## Calculated values of minimum direct gap and ionisation energy, films with (110) faces

For 10 films with (110) faces, the minimum direct gap and ionisation energy were calculated with HSE06+D3(BJ) in VASP 6.6.1. The results are given below. The crystal structures were relaxed with r2SCAN before these calculations.

<table>
<tr><th>crystal</th><th>crystal structure</th><th>film</th><th>minimum direct gap (eV)</th><th>ionisation energy (eV)</th></tr>
<tr><td>MgO(110)</td><td>zinc blende</td><td>6.5 Å</td><td>4.6</td><td>6.679</td></tr>
<tr><td>CdO(110)</td><td>zinc blende</td><td>7.2 Å</td><td>1.7</td><td>6.542</td></tr>
<tr><td>BeSnAs2(110)</td><td>I-42d</td><td>15.8 Å</td><td>1.3</td><td>5.277</td></tr>
<tr><td>Li2ClF(110)</td><td>P4/mmm</td><td>11.8 Å</td><td>7.7</td><td>8.534</td></tr>
<tr><td>Ca2AuN(110)</td><td>Cmcm</td><td>10.3 Å</td><td>0.4</td><td>2.670</td></tr>
<tr><td>CdSnAs2(110)</td><td>I-42d</td><td>6.5 Å</td><td>1.1</td><td>5.371</td></tr>
<tr><td>LiGe2N3(110)</td><td>Cmc2_1</td><td>9.6 Å</td><td>3.9</td><td>6.485</td></tr>
<tr><td>RbKIBr(110)</td><td>P4/mmm</td><td>13.8 Å</td><td>5.1</td><td>6.517</td></tr>
<tr><td>CdGeAs2(110)</td><td>I-42d</td><td>4.2 Å</td><td>1.6</td><td>5.712</td></tr>
<tr><td>InAs(110)</td><td>zinc blende</td><td>12.9 Å</td><td>1.2</td><td>5.231</td></tr>
</table>

Across the table, Li2ClF(110) is at the top end of the ionisation energy range with 8.534 eV, and Ca2AuN(110) is at the bottom end with 2.670 eV. As a rule, the minimum direct gap rises as the ionisation energy rises, although individual crystals deviate.

Compare MgO(110) and RbKIBr(110): the ionisation energy is 6.679 eV for MgO(110) and 6.517 eV for RbKIBr(110), so MgO(110) has the higher ionisation energy. Its minimum direct gap is nevertheless smaller, at 4.6 eV against 5.1 eV. A close match in ionisation energy (6.542 eV for CdO(110), 6.517 eV for RbKIBr(110)) does not carry over to minimum direct gap, which is 1.7 eV for CdO(110) and 5.1 eV for RbKIBr(110).